# Table of maximum atomic spin moments for crystals of space group C2/c

Using VASP with r2SCAN, maximum atomic spin moments were computed for 18 crystals of space group C2/c, and these values make up the table below. Structural relaxation was not part of these runs: it had been done before with PBE+U. The mean atomic mass is not a calculated result: it follows directly from the formula.

```
crystal     max. spin moment of an atom (μB)  mean atomic mass (u)
Li4MnCrO6                               2.89                  19.2
Li3TiNi3O8                              1.63                  24.9
Co2SO4F2                                2.74                  28.0
CaFeCuF7                                4.26                  29.2
VZnF5                                   1.87                  30.2
V2Zn2O7                                 0.00                  31.3
NaVGe2O6                                1.85                  31.5
MnSe2O5                                 4.56                  36.6
K2Zn2CoO4                               2.58                  36.9
Nb2Mn2NiO8                              4.46                  37.1
Nb2Co2O7                                2.62                  37.8
VRu2O6                                  1.26                  38.8
Sr3MgCrO6                               2.00                  39.6
Sr3VCrO6                                2.77                  42.0
MnAg2F5                                 3.77                  45.7
VTlPO4                                  2.62                  50.0
CsCrAgO3                                1.99                  56.8
MnFe2Ag6O6                              4.39                  60.7
```

Plotted against each other, mean atomic mass and maximum atomic spin moment would show no clear trend in this table.

As for making these crystals, the calculations leave the question open. Some of them exist only on paper.